**Band gap and mean nearest-neighbour distance across sheets that contain indium, calculated values**

This memo covers 7 sheets that contain indium. For each one the table gives the band gap and mean nearest-neighbour distance, calculated with PBEsol in VASP 6.6.1.

| crystal | band gap (eV) | mean nearest-neighbour distance (Å) |
|---|---|---|
| In2BrCl | 2.2 | 2.8802 |
| Ga2In2Te3Se | 1.6 | 2.6511 |
| In6Te3Se2S | 1.4 | 2.6759 |
| InSb3Se6 | 0.5 | 2.7619 |
| ScInTeSe2 | 0.3 | 2.7449 |
| V3GaIn2Ge3C3 | 0.0 | 2.2683 |
| ZnIn2S4 | 0.0 | 2.4141 |

No crystal in the table exceeds In2BrCl in mean nearest-neighbour distance (2.8802 Å), and none falls below V3GaIn2Ge3C3 (2.2683 Å). I see a tendency for the band gap to follow the mean nearest-neighbour distance: where the mean nearest-neighbour distance is larger, the band gap is mostly larger too. An example against the trend: InSb3Se6 has a larger mean nearest-neighbour distance than Ga2In2Te3Se, 2.7619 Å compared with 2.6511 Å, and still a smaller band gap, 0.5 eV compared with 1.6 eV.